**Drude plasma energy and phonon-limited resistivity at 300 K of crystals that contain tungsten**

Below are 21 crystals that contain tungsten with their Drude plasma energy and phonon-limited resistivity at 300 K. I computed every value in the unnamed code at the PBEsol level.

| crystal | structure | Drude plasma energy (eV) | resistivity from phonons at 300 K (μΩ cm) |
|---|---|---|---|
| Ta2W3 | R-3m | 6.2 | 5 |
| WMoSi4 | P4/mmm | 2.6 | 14 |
| Nb2W | I4/mmm | 7.8 | 9 |
| CuW3 | Cu3Au type | 6.6 | 12 |
| NiW | P4/mmm | 6.5 | 14 |
| HfTiWC3 | P3m1 | 4.3 | 69 |
| TiTaAlW | P4mm | 3.0 | 45 |
| Pt3W | I4/mmm | 5.1 | 17 |
| Rh2WMo | P4/mmm | 7.2 | 7 |
| WMo | P2_1/m | 8.1 | 5 |
| TiWGe4 | P4/mmm | 4.5 | 17 |
| TiNiWMo | F-43m | 4.7 | 48 |
| NbW2CN2 | P3m1 | 4.3 | 25 |
| Ta2RuW | P4/mmm | 4.3 | 13 |
| TaNb2W | Heusler | 8.7 | 9 |
| CoW2B2 | Immm | 4.4 | 17 |
| W3Mo2 | R-3m | 7.9 | 5 |
| NbWC | P4/nmm | 6.4 | 25 |
| W2Mo | I4/mmm | 7.9 | 6 |
| WMo | P4/nmm | 7.6 | 6 |
| TaNbW2 | P4/mmm | 8.2 | 5 |

The Drude plasma energy ranges from 2.6 eV for WMoSi4 up to 8.7 eV for TaNb2W. Crystals with a higher Drude plasma energy mostly have a lower phonon-limited resistivity at 300 K. This does not hold for TiNiWMo and WMoSi4: TiNiWMo has the higher Drude plasma energy of the two, 4.7 eV against 2.6 eV, and still the higher phonon-limited resistivity at 300 K, 48 μΩ cm against 14 μΩ cm. Of the crystals in the table, 4 contain titanium. Their mean Drude plasma energy is 4.1 eV, while the others average 6.5 eV.